**Calculated surface energy and mean nearest-neighbour distance of films with (11-20) faces**

We begin with a table of 15 films with (11-20) faces. It shows the surface energy and mean nearest-neighbour distance of each crystal, calculated in UPET 0.3.1 with PET-OMAD-S+D3(BJ).

| crystal | crystal structure | film | surface energy (J/m²) | mean nearest-neighbour distance (Å) |
|---|---|---|---|---|
| Bi4Te3(11-20) | R-3m | 6.7 Å | 0.7 | 3.0276 |
| In5SbAs4(11-20) | R3m | 6.6 Å | 0.7 | 2.6364 |
| GaAlSb2(11-20) | R3m | 8.7 Å | 0.8 | 2.6301 |
| Al2SbP(11-20) | R3m | 10.3 Å | 0.9 | 2.4090 |
| GaAlAs2(11-20) | R3m | 4.0 Å | 0.9 | 2.4042 |
| Al3Ga2As3P2(11-20) | R3m | 5.9 Å | 1.1 | 2.3787 |
| Al2InP3(11-20) | P3m1 | 7.9 Å | 1.1 | 2.3565 |
| AlP(11-20) | wurtzite | 15.4 Å | 1.2 | 2.3321 |
| Al2GaP3(11-20) | P3m1 | 7.7 Å | 1.3 | 2.3212 |
| GaCuTeS(11-20) | R3m | 6.0 Å | 0.6 | 2.2952 |
| ZnS(11-20) | wurtzite | 5.7 Å | 0.8 | 2.2569 |
| AlB2P3(11-20) | P3m1 | 8.5 Å | 1.5 | 1.9925 |
| TiSiC2(11-20) | P3m1 | 6.4 Å | 2.6 | 1.8747 |
| CuScO2(11-20) | R-3m | 8.0 Å | 1.5 | 1.8601 |
| GaAlN2(11-20) | P3m1 | 4.8 Å | 2.6 | 1.8407 |

In most cases, a crystal whose surface energy is higher has a mean nearest-neighbour distance that is smaller. The tendency does not hold for every pair. Compare Al2SbP(11-20) and GaCuTeS(11-20): Al2SbP(11-20) has the higher surface energy (0.9 J/m² against 0.6 J/m²), while its mean nearest-neighbour distance is larger (2.4090 Å against 2.2952 Å). Al3Ga2As3P2(11-20) and ZnS(11-20) likewise do not follow the pattern. Of the two, Al3Ga2As3P2(11-20) has the higher surface energy (1.1 J/m², compared with 0.8 J/m² for ZnS(11-20)). Its mean nearest-neighbour distance, however, is larger, with 2.3787 Å for Al3Ga2As3P2(11-20) and 2.2569 Å for ZnS(11-20).